A look at crystals of three elements through their formation energy, volume per atom and Young's modulus

Here are 13 crystals of three elements, each with its formation energy, volume per atom and Young's modulus as calculated by SevenNet-0. The calculations were run in SevenNet.

```
crystal           structure  formation energy (eV/atom)  volume per atom (Å³)  Young's modulus (GPa)
LuCuO3     cubic perovskite                     -1.7213                 10.50                  220.3
Ge2SiN4                  Cc                     -0.3838                 10.92                  269.6
HfTa5C6                C2/m                     -0.7164                 11.44                  338.5
VMnFe4               P6_3mc                     -0.0481                 11.73                  162.6
Nb3Co12Mo            P4/mmm                     -0.1211                 12.06                  161.8
HfNbO4                 Cmmm                     -2.9630                 12.59                  167.5
VNiPt                  Imm2                     -0.4411                 13.05                  135.9
Nb4Co7Ge6             Im-3m                     -0.3951                 13.46                  164.9
Co3IrSi8               Cmmm                     -0.4615                 13.64                   43.5
NiPdGe2              P2_1/c                     -0.3494                 15.13                   57.3
ZrAu7Pt                Imm2                     -0.2718                 18.12                   34.4
Si7Ge3Sn2              P3m1                      0.0708                 23.31                   70.2
In3As2P                Imm2                     -0.2235                 28.34                   51.4
```

The highest Young's modulus belongs to HfTa5C6 (338.5 GPa), while ZrAu7Pt has the lowest (34.4 GPa). Crystals with a larger volume per atom tend to have a lower Young's modulus. Compare Si7Ge3Sn2 and Co3IrSi8: the volume per atom is larger for Si7Ge3Sn2 (23.31 Å³, against 13.64 Å³), while the Young's modulus is higher (70.2 GPa, against 43.5 GPa). The tendency does not hold for HfTa5C6 and LuCuO3 either. Here HfTa5C6 is the crystal with the larger volume per atom, 11.44 Å³ as opposed to 10.50 Å³, while its Young's modulus (338.5 GPa) is higher than that of LuCuO3 (220.3 GPa).